Crystals of space group Pmm2: maximum atomic spin moment, mean nearest-neighbour distance and degree of spin polarisation near the Fermi level

Here are 7 crystals of space group Pmm2, each with its maximum atomic spin moment, mean nearest-neighbour distance and degree of spin polarisation near the Fermi level as calculated by PBEsol. The calculations were run in VASP.

```
crystal,max. spin moment of an atom (μB),mean nearest-neighbour distance (Å),degree of spin polarisation (%)
CoNiRu2,1.3,2.515,9.37
Co6RhRu,1.6,2.447,10.27
KVSeO,1.8,2.200,98.01
NaVSeO,1.8,2.128,99.89
ZrTiCr2N4,2.2,2.067,52.77
MnCo2Ni4Pd,2.6,2.467,22.93
ZnFeCo2Ni4,2.7,2.447,57.70
```

As a rule of thumb, the mean nearest-neighbour distance runs against the degree of spin polarisation near the Fermi level here. A crystal whose degree of spin polarisation near the Fermi level is higher mostly has a mean nearest-neighbour distance that is smaller. The tendency does not hold everywhere. Compared with ZrTiCr2N4, KVSeO has a higher degree of spin polarisation near the Fermi level (98.01 % against 52.77 %) but a larger mean nearest-neighbour distance (2.200 Å against 2.067 Å). The mean nearest-neighbour distance ranges from 2.067 Å for ZrTiCr2N4 up to 2.515 Å for CoNiRu2.